Density, minimum optical phonon frequency and maximum zone-centre phonon frequency without LO shift of crystals that contain iron

Each row gives one of 13 crystals that contain iron. The columns hold the density, minimum optical phonon frequency and maximum zone-centre phonon frequency without LO shift, as calculated with PBEsol in VASP.

| crystal | structure | density (g/cm³) | min. optical phonon at Γ (cm⁻¹) | max. phonon at Γ, no LO shift (cm⁻¹) |
|---|---|---|---|---|
| Sr2YFeO6 | Fm-3m | 5.39 | -131 | 788.7 |
| FePtSi2 | P2_1 | 10.35 | 89 | 387.1 |
| Fe3Si | Fm-3m | 7.67 | 262 | 352.2 |
| NaFeAs | P4/nmm | 4.99 | 138 | 313.4 |
| NbFeCoSi | F-43m | 8.02 | 209 | 297.1 |
| MnFeCoNi | P4mm | 9.17 | 165 | 292.5 |
| NbFe3 | Fm-3m | 8.80 | 233 | 247.5 |
| FeCoPt2 | Pmmm | 15.89 | 86 | 237.9 |
| Fe2SbTe | P-6m2 | 8.91 | 149 | 237.4 |
| FePd3 | Pmmm | 11.16 | 98 | 224.3 |
| TaFe2W | Heusler | 14.63 | 155 | 208.9 |
| FeNi2Sb | Heusler | 9.43 | 136 | 200.1 |
| FePt3 | Cu3Au type | 18.56 | 110 | 194.2 |

The highest density here is 18.56 g/cm³, for FePt3. The lowest is 4.99 g/cm³, for NaFeAs. A higher density usually goes with a lower maximum zone-centre phonon frequency without LO shift here. This is a tendency, not a strict rule.

FePtSi2 has a higher density than NbFe3, at 10.35 g/cm³ against 8.80 g/cm³. Yet its maximum zone-centre phonon frequency without LO shift is higher, at 387.1 cm⁻¹ against 247.5 cm⁻¹. The mean density is 14.93 g/cm³ for the 3 crystals that contain platinum. It is 8.82 g/cm³ for the remaining ones.

Negative values in this table stand for imaginary phonon frequencies. An imaginary frequency means that the structure is not stable in this form.